### Calculated density, volume per atom and formation energy for crystals that contain calcium

For 11 crystals that contain calcium, density, volume per atom and formation energy were computed using SevenNet-l3i5+D3(BJ) in SevenNet, and the results are collected below.

<table>
<tr><th>crystal</th><th>structure</th><th>density (g/cm³)</th><th>volume per atom (Å³)</th><th>formation energy (eV/atom)</th></tr>
<tr><td>CaSnO3</td><td>cubic perovskite</td><td>5.20</td><td>13.2</td><td>-2.18</td></tr>
<tr><td>Ba7CaSn8O24</td><td>Pm-3m</td><td>6.79</td><td>14.3</td><td>-2.30</td></tr>
<tr><td>SrCaTiSnO6</td><td>P4mm</td><td>5.11</td><td>12.7</td><td>-2.72</td></tr>
<tr><td>CaTi2PbO6</td><td>I-42m</td><td>6.21</td><td>11.7</td><td>-2.78</td></tr>
<tr><td>CaHfTiPbO6</td><td>I-4</td><td>7.54</td><td>12.5</td><td>-2.90</td></tr>
<tr><td>Ca4Al6SO12</td><td>I-43m</td><td>2.46</td><td>16.0</td><td>-3.03</td></tr>
<tr><td>Ca2TaAlO6</td><td>P4/mmm</td><td>5.47</td><td>11.7</td><td>-3.08</td></tr>
<tr><td>CaZrO3</td><td>cubic perovskite</td><td>4.19</td><td>14.2</td><td>-3.13</td></tr>
<tr><td>CaTiO3</td><td>I4/mcm</td><td>4.01</td><td>11.2</td><td>-3.22</td></tr>
<tr><td>Ba7CaHf8O24</td><td>Pm-3m</td><td>8.06</td><td>14.5</td><td>-3.46</td></tr>
<tr><td>CaF2</td><td>P4/mmm</td><td>3.13</td><td>13.8</td><td>-3.81</td></tr>
</table>

At 16.0 Å³, the volume per atom of Ca4Al6SO12 is the largest in the set, while CaTiO3 sits at the bottom with 11.2 Å³. Plotted against each other, density and volume per atom show no clear pattern for these crystals. To get density, divide the mean atomic mass (u) by the volume per atom (Å³) and multiply by 1.6605. The result is in g/cm³. Averaged over the 4 crystals that contain titanium, the volume per atom is 12.0 Å³, against 14.0 Å³ for the rest.